The densities of 18 crystals of space group P6_3/mmc were computed with VASP, using PBE, and are shown in the following table. Do not count the mean atomic mass among the results. You can work it out from the formula.

<table>
<tr><th>crystal</th><th>mean atomic mass (u)</th><th>density (g/cm³)</th></tr>
<tr><td>K3Pd</td><td>55.9</td><td>2.23</td></tr>
<tr><td>RbMgH2</td><td>27.9</td><td>2.39</td></tr>
<tr><td>SrMgP</td><td>47.6</td><td>3.08</td></tr>
<tr><td>SiC2</td><td>17.4</td><td>3.43</td></tr>
<tr><td>GeBP2</td><td>36.3</td><td>4.47</td></tr>
<tr><td>KHfAs</td><td>97.5</td><td>4.53</td></tr>
<tr><td>Ca2Sn2N</td><td>66.3</td><td>4.59</td></tr>
<tr><td>Cs3Ir</td><td>147.7</td><td>4.62</td></tr>
<tr><td>RbGe2Sb3</td><td>99.3</td><td>5.51</td></tr>
<tr><td>Cr3O</td><td>43.0</td><td>6.58</td></tr>
<tr><td>CuSb3</td><td>107.2</td><td>6.82</td></tr>
<tr><td>CoSn</td><td>88.8</td><td>7.01</td></tr>
<tr><td>Ho2O</td><td>115.3</td><td>8.68</td></tr>
<tr><td>PbO</td><td>111.6</td><td>8.91</td></tr>
<tr><td>CaTa2</td><td>134.0</td><td>10.37</td></tr>
<tr><td>TmAuB3</td><td>79.7</td><td>10.91</td></tr>
<tr><td>Ta3Cd</td><td>163.8</td><td>14.47</td></tr>
<tr><td>RhIr2</td><td>162.5</td><td>18.68</td></tr>
</table>

Start with the extremes. RhIr2 has the highest density in the table, at 18.68 g/cm³. K3Pd has the lowest, at 2.23 g/cm³. There is a trend here. As the density goes up, the mean atomic mass tends to go up too. Expect some exceptions. Not every pair follows the trend. For TmAuB3 the density is 10.91 g/cm³ and the mean atomic mass is 79.7 u. For Cs3Ir they are 4.62 g/cm³ and 147.7 u. So TmAuB3 has the higher density, but its mean atomic mass is lower. The atoms of Cs3Ir are heavier than those of TmAuB3. Still, Cs3Ir has the lower density. This is fully explained by volume. The volume per atom is 53.13 Å³ for Cs3Ir and 12.12 Å³ for TmAuB3.